Table of density, volume per atom and formation energy: crystals that contain antimony

The density, volume per atom and formation energy below were calculated for 15 crystals that contain antimony with PBEsol, using VASP.

```
crystal,structure,density (g/cm³),volume per atom (Å³),formation energy (eV/atom)
In4GeSb2Te,I-42m,5.60,33.475,-0.0848
BiSbTe3,Immm,7.49,31.621,-0.0435
Ga4In4Sb5As3,Pmm2,5.59,29.175,-0.1178
AlIn3SbAs3,Pmm2,5.25,28.384,-0.1882
Al5In2Sb5P2,Cm,4.43,27.719,-0.1642
SbAsTe2S,Pm,5.84,27.500,-0.0704
AlIn4SbAs2P2,C2,5.06,26.918,-0.2124
BiSbS3,Cc,5.89,24.061,-0.2561
Ga5Sb4N,I-4,5.91,23.887,-0.0998
InPt4Sb,C2/m,14.76,19.069,-0.2515
NbFeSb,half-Heusler,8.80,17.018,-0.4180
Pd12Sn3Sb,Fmm2,11.59,15.711,-0.4908
Co2SbP,P-6m2,8.08,13.905,-0.3072
GaSbO4,C2/m,5.63,12.561,-1.5994
Ba2AlSbO6,Fm-3m,6.87,12.549,-2.6103
```

Of all entries, In4GeSb2Te has the largest volume per atom (33.475 Å³) and Ba2AlSbO6 the smallest (12.549 Å³). A larger volume per atom tends to go with a higher formation energy. Ga4In4Sb5As3 and SbAsTe2S break the pattern. The volume per atom of Ga4In4Sb5As3 is larger (29.175 Å³ against 27.500 Å³), but its formation energy is lower (-0.1178 eV/atom against -0.0704 eV/atom). AlIn3SbAs3 likewise runs against the trend. Its volume per atom of 28.384 Å³ is larger than the 23.887 Å³ of Ga5Sb4N, while its formation energy of -0.1882 eV/atom is lower than the -0.0998 eV/atom of Ga5Sb4N. For the 3 crystals that contain tellurium, the mean volume per atom comes to 30.865 Å³. The remaining crystals give 20.913 Å³.